The table covers 13 point defects in crystals that contain gallium. Its columns give the density of states near the Fermi level and distance to the site's neighbours, as calculated with r2SCAN in VASP 6.6.1.

```
crystal         crystal structure                      defect  DOS within 0.4 eV of the Fermi level (states/eV per atom)  mean distance to neighbours (Å)
Ga3PN2                       P3m1  Ge-doped, cell of 36 atoms                                                      0.102                             1.91
Al3Ga3As2PN3                 P31m  Si-doped, cell of 36 atoms                                                      0.105                             1.78
Al2GaIn3Sb3As3                 Cm                    11.1% Ge                                                      0.108                             2.60
GaIn2SbAs2                   P3m1                    12.5% Sn                                                      0.121                             2.68
AlGa2Sb2P                    P3m1  Ge-doped, cell of 24 atoms                                                      0.151                             2.44
GaB2As3                      P3m1                      25% Si                                                      0.168                             2.36
SrAl2GaAs                    P3m1  Ge-doped, cell of 30 atoms                                                      0.210                             2.54
Ga2Cu                      P4/mmm                    12.5% Si                                                      0.255                             2.63
Ga2InAu2                 P6_3/mmc  Cd-doped, cell of 30 atoms                                                      0.321                             2.86
GaInSe2                    P4/mmm  As-doped, cell of 32 atoms                                                      0.346                             2.77
Ga3Pd7                       C2/m                    14.3% In                                                      0.351                             2.89
GaIn2Te3                    P-3m1   I-doped, cell of 24 atoms                                                      0.404                             3.27
Nb6AlGa                      Pm-3  Zn-doped, cell of 32 atoms                                                      1.174                             2.90
```

Most crystals with a larger distance to the site's neighbours also show a higher density of states near the Fermi level. Compare Al2GaIn3Sb3As3 with 11.1% Ge and GaB2As3 with 25% Si. The distance to the site's neighbours is 2.60 Å for Al2GaIn3Sb3As3 with 11.1% Ge and 2.36 Å for GaB2As3 with 25% Si. The density of states near the Fermi level is 0.108 states/eV per atom for Al2GaIn3Sb3As3 with 11.1% Ge and 0.168 states/eV per atom for GaB2As3 with 25% Si. So Al2GaIn3Sb3As3 with 11.1% Ge has the larger distance to the site's neighbours but the lower density of states near the Fermi level. Averaged over the 3 crystals that contain phosphorus, the distance to the site's neighbours is 2.04 Å. Averaged over the others, it is 2.75 Å. The distance to the site's neighbours of Ga3Pd7 with 14.3% In and Zn-doped Nb6AlGa is nearly the same (2.89 Å and 2.90 Å). Their density of states near the Fermi level values, 0.351 states/eV per atom and 1.174 states/eV per atom, are clearly apart.